We calculated the volume per atom and density of 12 crystals of three elements with EAM, running the calculations in LAMMPS 22 Jul 2025. The table gathers the results. Unlike the other values, the mean atomic mass is simply worked out from the formula of each crystal.

| crystal | structure | volume per atom (Å³) | density (g/cm³) | mean atomic mass (u) |
|---|---|---|---|---|
| TiTa2W3 | P2/m | 16.8 | 15.9 | 160.2 |
| ZrW2Mo | P2/m | 17.0 | 13.5 | 138.7 |
| FeCoPt2 | Cmmm | 12.8 | 16.3 | 126.2 |
| CoPd6Pt | R-3m | 14.7 | 12.6 | 111.6 |
| Fe2CoPt | P-6m2 | 11.9 | 12.8 | 91.4 |
| Ta3AlCo8 | R3m | 13.1 | 11.0 | 86.8 |
| Ta3AlCo8 | C2/m | 12.6 | 11.4 | 86.8 |
| Ti2CuMo9 | C2/m | 15.7 | 9.0 | 85.2 |
| CoCuAg2 | P2/m | 14.6 | 9.6 | 84.6 |
| CoCuAg2 | P-6m2 | 14.6 | 9.6 | 84.6 |
| CoNiPd2 | P3m1 | 13.2 | 10.4 | 82.6 |
| FeCo2Pd | Pmmm | 12.3 | 9.5 | 70.0 |

There is a tendency here, though not a strict law. A higher density generally goes with a higher mean atomic mass. Not every pair follows this rule. CoNiPd2 has a higher density than Ti2CuMo9 (10.4 g/cm³ against 9.0 g/cm³), yet its mean atomic mass is lower: 82.6 u against 85.2 u.

It may seem odd that Ti2CuMo9 is less dense than CoNiPd2 even though its atoms are heavier. The reason is that they take up more room, with a volume per atom of 15.7 Å³ against 13.2 Å³. For density, the table runs from 9.0 g/cm³ for Ti2CuMo9 up to 16.3 g/cm³ for FeCoPt2. A mean density of 9.4 g/cm³ for the 3 crystals that contain copper stands against 12.6 g/cm³ for all the others.